The table lists the effective hole mass, density and volume per atom of 21 crystals that contain sulfur. We calculate all values with r2SCAN in VASP 6.6.1.

```
crystal       structure  hole mass (mₑ)  density (g/cm³)  volume per atom (Å³)
K3SF              Pm-3m           1.100              2.2                25.265
ZnCd5SeS5            Cm           0.418              4.8                24.941
ZnCd2SeS2          Imm2           0.351              4.9                24.427
RbPt2S3            R-3m           1.239              6.5                24.466
SnSeS        I2_12_12_1           0.599              4.1                30.739
Ag3SI                R3           1.187              6.8                23.583
CdS         zinc blende           0.350              4.7                25.459
HfTiS4            P-4m2           0.346              5.1                19.336
Sc4Cu4Se7S         Imm2           1.212              4.4                23.812
LiNbS3              R3c           0.820              3.3                19.441
La2SO2            P-3m1           1.584              5.7                19.801
PbSO3            P2_1/m           2.480              6.5                14.699
Zn7SeS6            Imm2           0.456              4.3                19.974
Bi2SeSI2         Pmc2_1           1.546              6.4                34.059
Zr2SN2            P-3m1           0.456              5.5                14.605
TiP2S6             Fdd2           1.476              2.1                26.097
ZnIn2S4             I-4           0.489              4.2                24.164
Cd3SeS2              R3           0.358              5.0                26.578
Li2ScAsS4          C2/m           0.701              3.0                17.851
ZnCd5Se4S2           R3           0.306              5.2                26.590
Zn5Se2S3          I-4m2           0.389              4.6                20.767
```

The effective hole mass does not follow the volume per atom in any clear way here. Of all the crystals here, PbSO3 shows the largest effective hole mass, at 2.480 mₑ, while ZnCd5Se4S2 shows the smallest effective hole mass, at 0.306 mₑ.